The values in the table are the Young's modulus and lattice parameter a of 9 crystals with the zinc-blende structure, each calculated with PBE+D3 in CP2K.

| crystal | Young's modulus (GPa) | a (Å) |
|---|---|---|
| SiC | 450.91 | 4.36 |
| InN | 135.57 | 5.05 |
| AlAs | 102.76 | 5.70 |
| LiBr | 17.13 | 5.78 |
| CdS | 45.71 | 5.88 |
| CdSe | 38.18 | 6.13 |
| GaBi | 54.36 | 6.41 |
| CdTe | 34.36 | 6.54 |
| LaAs | 9.54 | 6.79 |

Where the lattice parameter a was larger, the Young's modulus was usually lower. The tendency did not hold for GaBi and LiBr. Although GaBi had the larger lattice parameter a, 6.41 Å against 5.78 Å, its Young's modulus was higher (54.36 GPa against 17.13 GPa).